Computed maximum zone-centre phonon frequency without LO shift, Debye temperature and elastic constant C44 of crystals of two elements

The table below lists maximum zone-centre phonon frequency without LO shift, Debye temperature and elastic constant C44 for 11 crystals of two elements, all calculated with PET-OMAD-S in UPET.

| crystal | structure | max. phonon at Γ, no LO shift (cm⁻¹) | elastic Debye temperature (K) | C44 (GPa) |
|---|---|---|---|---|
| CaTl | CsCl type | 131.67 | 162 | 29.18 |
| Ti4W5 | P-3m1 | 255.06 | 219 | 28.02 |
| MgAg | R-3m | 232.59 | 249 | 24.40 |
| Zn4C3 | R-3m | 505.26 | 287 | 10.83 |
| MgPt2 | cubic Laves | 277.02 | 305 | 99.46 |
| Ti3Sb | Pm-3n | 272.71 | 307 | 25.16 |
| AlPd | CsCl type | 236.37 | 361 | 82.28 |
| SrF2 | fluorite | 280.07 | 376 | 32.60 |
| WB | I4_1/amd | 630.74 | 515 | 200.54 |
| Si13C | R3 | 671.15 | 620 | 53.51 |
| Al2O3 | R-3c | 725.58 | 1002 | 144.04 |

Sorting by maximum zone-centre phonon frequency without LO shift mostly sorts by Debye temperature as well: crystals with a higher maximum zone-centre phonon frequency without LO shift generally show a higher Debye temperature. Zn4C3 and AlPd are a case where it does not hold. Zn4C3 has 505.26 cm⁻¹ for maximum zone-centre phonon frequency without LO shift and AlPd has 236.37 cm⁻¹, yet the Debye temperature of Zn4C3 is lower, at 287 K against 361 K.